The workflow computed formation energy and density for 12 crystals of space group C2/m. It used rev-vdW-DF2 as the method and CP2K as the program. The results are collected in the following table.

| crystal | formation energy (eV/atom) | density (g/cm³) |
|---|---|---|
| SiGe4SnN8 | −0.1159 | 6.118 |
| Hf2Ru5N7 | −0.2810 | 11.096 |
| Nb2Mo3 | −0.0883 | 9.497 |
| BaSe3 | −1.0422 | 5.183 |
| ZrSeS | −1.5715 | 4.643 |
| HfSeS | −1.6093 | 6.785 |
| W2Mo3 | −0.0029 | 13.770 |
| TiPtSe2S2 | −0.7995 | 6.110 |
| Ti2Mo3 | −0.0983 | 8.060 |
| NbAs2 | −0.5322 | 7.279 |
| LiIn2CuF8 | −2.2938 | 4.657 |
| TaPtSe4 | −0.4795 | 8.367 |

Sorting by formation energy gives a rough picture of the density. Crystals with a higher formation energy mostly also have a higher density. Compare SiGe4SnN8 with NbAs2. The formation energy is −0.1159 eV/atom for SiGe4SnN8 and −0.5322 eV/atom for NbAs2, so it is higher for SiGe4SnN8. The density is 6.118 g/cm³ for SiGe4SnN8 and 7.279 g/cm³ for NbAs2, which is lower for SiGe4SnN8. The formation energy is highest for W2Mo3 (−0.0029 eV/atom) and lowest for LiIn2CuF8 (−2.2938 eV/atom). Of the crystals in the table, 3 contain molybdenum. Their mean formation energy is −0.0632 eV/atom. For the rest the mean is −0.9694 eV/atom.